**Pair interaction energy and maximum gap near the Fermi level, point defects in crystals that contain selenium**

Pair interaction energy and maximum gap near the Fermi level were calculated for 6 point defects in crystals that contain selenium with r2SCAN in the unnamed code and are collected below.

```
crystal     crystal structure                                       defect  pair interaction energy, negative for attraction (eV)  max. gap near the Fermi level (eV)
CdSe                 wurtzite  middle pair of Sn dopants, cell of 36 atoms                                                 −0.373                                0.29
InAg2BSe4                 I-4    close pair of P dopants, cell of 32 atoms                                                  0.013                                0.93
Zn2Cd2SeS3                R3m   close pair of Mg dopants, cell of 48 atoms                                                  0.019                                1.13
ZnSe                 wurtzite   close pair of Ag dopants, cell of 36 atoms                                                 −0.221                                1.55
In2SeS2                I4_1md     far pair of Po dopants, cell of 40 atoms                                                 −0.050                                1.81
MgSe              zinc blende     far pair of Mn dopants, cell of 54 atoms                                                  0.000                                2.78
```

No clear relation between maximum gap near the Fermi level and pair interaction energy in this table. Of all entries, Zn2Cd2SeS3 (close pair of Mg dopants) has the highest pair interaction energy and CdSe (middle pair of Sn dopants) the lowest (0.019 eV and −0.373 eV).